Table of mean nearest-neighbour distance and surface energy for films that contain zinc

Calculations with rigid-ion Morse, performed in LAMMPS, provide the mean nearest-neighbour distance and surface energy of 9 films that contain zinc, which are shown in the table.

| crystal | crystal structure | film | mean nearest-neighbour distance (Å) | surface energy (J/m²) |
|---|---|---|---|---|
| Ba2ZnO3(001) | C2/c | 18.7 Å | 2.1938 | 0.91 |
| CaZnO2(11-20) | R-3m | 8.0 Å | 2.1494 | 1.31 |
| Mg2ZnO3(001) | I4/mmm | 12.7 Å | 2.0989 | 1.10 |
| Mg3Zn2O5(010) | Immm | 8.6 Å | 2.0953 | 1.07 |
| Mg5ZnO6(100) | C2/m | 9.0 Å | 2.0567 | 2.00 |
| MgZn2O3(001) | Immm | 4.5 Å | 2.0524 | 2.02 |
| MnZnO2(11-20) | P-6m2 | 5.3 Å | 2.0314 | 0.99 |
| ZnSnO3(100) | C2/m | 12.6 Å | 1.9613 | 1.03 |
| MgZnO2(11-20) | R3m | 4.8 Å | 1.9161 | 1.29 |

Of all the entries, Ba2ZnO3(001) shows the lowest surface energy and MgZn2O3(001) the highest, with values of 0.91 J/m² and 2.02 J/m² respectively. In this table, the mean nearest-neighbour distance and the surface energy show no clear relation to each other. Averaged over the 5 crystals that contain magnesium, the surface energy is 1.50 J/m². For the remaining crystals the mean is 1.06 J/m².